# Results for crystals that contain oxygen, band gaps

I calculated the band gaps of 7 crystals that contain oxygen with AM05 in SIESTA. The results are in the table. The structures used here were relaxed beforehand with r2SCAN. The mean atomic mass column comes from the formula, not from the calculations.

\begin{tabular}{lrrr}
\hline
crystal & structure & mean atomic mass (u) & band gap (eV) \\
\hline
Mg2Al3GaO8 & R-3m & 23.38 & 4.523 \\
ScAlO3 & Imma & 23.99 & 3.468 \\
NaLaTi2O6 & P4/mmm & 35.36 & 1.914 \\
LiLaNb2O7 & I-4m2 & 40.33 & 1.488 \\
LaLuAl2O6 & P2\_1/c & 46.38 & 3.242 \\
Ba2ScNbO6 & P4/mmm & 50.85 & 0.479 \\
Al2AgAuO4 & C2/m & 52.85 & 0.993 \\
\hline
\end{tabular}

Of the crystals in the table, Mg2Al3GaO8 has the largest band gap, 4.523 eV, and Ba2ScNbO6 the smallest band gap, 0.479 eV. On the whole, the band gap is smaller where the mean atomic mass is higher. Compare LaLuAl2O6 with NaLaTi2O6: mean atomic mass 46.38 u against 35.36 u, band gap 3.242 eV against 1.914 eV. The mean atomic mass of LaLuAl2O6 is higher, and still its band gap is larger. The mean band gap is 3.056 eV for the 4 crystals that contain aluminium and 1.294 eV for the remainder.